The table lists the band gaps of 10 crystals that contain lead, as calculated with PW91 in GPAW 26.7.0. The calculations were done on structures that had previously been relaxed with rev-vdW-DF2. The mean atomic mass is not a calculated result but follows from the formula. Calculations of this kind do not show whether all of these crystals can be made. Some of them exist only on paper.

\begin{tabular}{lrrr}
\hline
crystal & structure & mean atomic mass (u) & band gap (eV) \\
\hline
GePb7O8 & Cm & 103 & 1.12 \\
PbSe & Cmcm & 143 & 0.73 \\
Si3Sn2Pb2C3 & P3m1 & 77 & 0.00 \\
Si3SnPbC3 & P3m1 & 56 & 0.00 \\
GeSnPbC & P3m1 & 103 & 0.00 \\
CuPb3O4 & I4mm & 94 & 0.53 \\
Pb4TeSe2S & Pm & 143 & 0.48 \\
TaPb2BiO6 & Pmm2 & 90 & 1.39 \\
WPbSe2S2 & P3m1 & 102 & 0.00 \\
HgPbSb2Te5 & P3m1 & 143 & 0.00 \\
\hline
\end{tabular}

GePb7O8 and WPbSe2S2 are almost alike in mean atomic mass (103 u, 102 u) but clearly apart in band gap (1.12 eV, 0.00 eV). When the mean atomic mass and the band gap are compared across the table, no consistent relation is found.